### Mean nearest-neighbour distance and formation energy for crystals of space group R3m that contain tin

7 crystals of space group R3m that contain tin, each with its mean nearest-neighbour distance and formation energy. The numbers come from my PBE calculations in VASP.

<table>
<tr><th>crystal</th><th>mean nearest-neighbour distance (Å)</th><th>formation energy (eV/atom)</th></tr>
<tr><td>Hf4Ge3Sn</td><td>2.73</td><td>-0.410</td></tr>
<tr><td>Li2MgGe2Sn</td><td>2.68</td><td>-0.237</td></tr>
<tr><td>Ni3PtSn4</td><td>2.65</td><td>-0.181</td></tr>
<tr><td>Si2Ge5Sn3</td><td>2.54</td><td>0.089</td></tr>
<tr><td>Ge4Sn</td><td>2.53</td><td>0.044</td></tr>
<tr><td>Si5Sn3</td><td>2.52</td><td>0.162</td></tr>
<tr><td>Si2GeSn2C3</td><td>2.06</td><td>0.382</td></tr>
</table>

The mean nearest-neighbour distance ranges from 2.06 Å for Si2GeSn2C3 to 2.73 Å for Hf4Ge3Sn. The mean nearest-neighbour distance and the formation energy tend to move in opposite directions here. One exception: Si2Ge5Sn3 has a larger mean nearest-neighbour distance than Ge4Sn, 2.54 Å against 2.53 Å, but its formation energy is higher, 0.089 eV/atom against 0.044 eV/atom.